Here we look at 15 crystals that contain oxygen. Their maximum atomic spin moments were calculated with r2SCAN, using VASP, and are collected in the table. The crystal structures used here had been relaxed beforehand with PBE+U. No calculation is needed for the mean atomic mass, which is determined by the formula alone.

```
crystal              max. spin moment of an atom (μB)  mean atomic mass (u)
Ba3V2CdO9 (P-3m1)                                0.00                    51
Sr5V2InO10 (I4/mmm)                              1.41                    45
VCo2Ag3O6 (C2/m)                                 1.70                    49
Ta2Cd2NiO8 (C2/c)                                1.71                    59
TaV3Cu2O8 (R-3m)                                 1.88                    42
CaCrSnO5 (C2/c)                                  2.17                    36
Cr3SnO7 (P2_1/m)                                 2.58                    35
Ba3Ti4Mn2O15 (C2/m)                              2.84                    40
Co3Ni9O16 (P-4m2)                                2.92                    34
Mg2Zn2FeO5 (C2/m)                                3.61                    32
FeSb2O4 (P4_2/mbc)                               3.63                    52
KMn3Cr4O12 (Im-3)                                3.82                    30
Cs2Fe4GeO9 (C2)                                  3.90                    44
YFeGeO5 (P1)                                     3.93                    37
Ti3FeBi5O15 (Cm)                                 4.16                    62
```

Looking down the maximum atomic spin moment column, the largest value belongs to Ti3FeBi5O15 (4.16 μB) and the smallest to Ba3V2CdO9 (0.00 μB). If we sort the crystals by maximum atomic spin moment, the mean atomic mass goes up and down without a clear pattern.

An almost equal maximum atomic spin moment does not guarantee a similar mean atomic mass. Mg2Zn2FeO5 and FeSb2O4 have maximum atomic spin moments of 3.61 μB and 3.63 μB, yet mean atomic masses of 32 u and 52 u. Splitting the table helps: the 4 crystals that contain vanadium average 1.25 μB in maximum atomic spin moment, while the others average 3.21 μB.